### Calculated lattice parameter a, shear modulus and Poisson's ratio for crystals of space group P-6m2

Using Quantum ESPRESSO with rev-vdW-DF2, the lattice parameter a, shear modulus and Poisson's ratio of 8 crystals of space group P-6m2 were calculated, and they are listed in the following table. The mean atomic mass was not calculated with the method above. It follows from the chemical formula.

\begin{tabular}{lrrrr}
\hline
crystal & a (Å) & shear modulus (GPa) & mean atomic mass (u) & Poisson's ratio \\
\hline
AlN & 3.158 & 49 & 20.49 & 0.30 \\
GaN & 3.215 & 44 & 41.87 & 0.29 \\
GaP & 3.922 & 23 & 50.35 & 0.27 \\
GaBAsN & 3.303 & 41 & 42.37 & 0.25 \\
BN & 2.512 & 95 & 12.41 & 0.22 \\
WMoS4 & 3.171 & 42 & 68.01 & 0.22 \\
TaWTe4 & 3.631 & 27 & 145.86 & 0.21 \\
WMoTe2Se2 & 3.424 & 35 & 115.49 & 0.20 \\
\hline
\end{tabular}

Crystals with a higher shear modulus mostly have a smaller lattice parameter a. The tendency does not hold for GaN and WMoS4. Although the shear modulus of GaN is higher (44 GPa against 42 GPa), its lattice parameter a is larger (3.215 Å against 3.171 Å). The 4 crystals that contain nitrogen have a mean shear modulus of 57 GPa, while the others have one of 32 GPa. The highest shear modulus belongs to BN, at 95 GPa, while GaP has the lowest, at 23 GPa. The shear modulus decreases at every step in the series BN 95 GPa, AlN 49 GPa, GaN 44 GPa, where one element is replaced by the next one down its group.